Calculations with RPBE in SIESTA 5.4.2 give the volume per atom, density and band gap of the 6 crystals of space group I4/mmm that contain oxygen shown in the table. The mean atomic mass column is derived from the formula of each crystal, not calculated.

```
crystal       volume per atom (Å³)  mean atomic mass (u)  density (g/cm³)  band gap (eV)
Ta2O5                       19.355                  63.1              5.4           1.61
NaCuO                       16.638                  34.2              3.4           1.18
Nb2O5                       19.464                  38.0              3.2           0.94
Sr3Mo2O7                    14.087                  47.2              5.6           0.00
V2O5                        15.822                  26.0              2.7           0.00
Sr2Ti2Sb2OF2                20.937                  63.2              5.0           0.00
```

Of all entries, Sr3Mo2O7 has the highest density (5.6 g/cm³) and V2O5 the lowest (2.7 g/cm³). As a rule, though not without exception, a crystal with a higher density also has a higher mean atomic mass.

An exception: Sr3Mo2O7 has a higher density than Sr2Ti2Sb2OF2 (5.6 g/cm³ and 5.0 g/cm³), but the mean atomic mass of Sr3Mo2O7, 47.2 u, is lower than that of Sr2Ti2Sb2OF2, 63.2 u. The volume per atom of Sr2Ti2Sb2OF2 is 20.937 Å³, that of Sr3Mo2O7 is 14.087 Å³. This difference outweighs the heavier atoms of Sr2Ti2Sb2OF2, and so Sr2Ti2Sb2OF2 is less dense than Sr3Mo2O7.